Below are 9 crystals of space group Pm-3m with their elastic constant C11, elastic constant C44 and volume per atom, as calculated in UPET 0.3.1 with PET-MAD-S 1.6.

```
crystal   C11 (GPa)  C44 (GPa)  volume per atom (Å³)
Hf4CN3        552.0        118                 11.85
Y3InN4        309.7        115                 14.25
Sc3AgN        204.4         72                 16.93
BaSr3F8       117.0         34                 17.08
Ca3PF3        108.8         30                 21.00
Y4PS3         221.9         26                 21.52
GePb3Se4      120.7         14                 28.07
La3PbC        122.9         37                 28.16
Sn            106.6         16                 28.63
```

Sn comes out with the largest volume per atom, at 28.63 Å³, while Hf4CN3 has the smallest volume per atom, at 11.85 Å³. There is a rough trend that the elastic constant C44 is lower where the volume per atom is larger.

La3PbC and Ca3PF3 go the other way. Although the volume per atom of La3PbC (28.16 Å³) is larger than that of Ca3PF3 (21.00 Å³), the elastic constant C44 of La3PbC (37 GPa) is higher than that of Ca3PF3 (30 GPa). The 3 crystals that contain nitrogen have a mean volume per atom of 14.34 Å³, the others one of 24.08 Å³.